The following 8 films that contain cobalt are shown with ionisation energy and surface energy. The calculations used r2SCAN and were run in GPAW.

| crystal | crystal structure | film | ionisation energy (eV) | surface energy (J/m²) |
|---|---|---|---|---|
| Na3In2CoO6(010) | C2/m | 4.7 Å | 3.8 | 1.521 |
| Ta2CoO6(001) | P4_2/mnm | 18.0 Å | 6.0 | 2.300 |
| VCoSi(110) | half-Heusler | 11.4 Å | 4.5 | 2.933 |
| TiCoSb(110) | half-Heusler | 6.2 Å | 4.3 | 1.950 |
| ZrCoSb(110) | half-Heusler | 10.8 Å | 4.0 | 1.867 |
| Sr4CoCuN4(100) | C2/m | 12.4 Å | 1.9 | 0.702 |
| ZrCoBi(110) | half-Heusler | 6.6 Å | 4.0 | 1.614 |
| TiCoBi(110) | half-Heusler | 6.3 Å | 4.2 | 1.606 |

Most pairs of crystals follow one pattern. The one with the higher ionisation energy also has the higher surface energy. Compare TiCoBi(110) and ZrCoSb(110). The ionisation energy is higher for TiCoBi(110) (4.2 eV) than for ZrCoSb(110) (4.0 eV). The surface energy is lower for TiCoBi(110) (1.606 J/m²) than for ZrCoSb(110) (1.867 J/m²).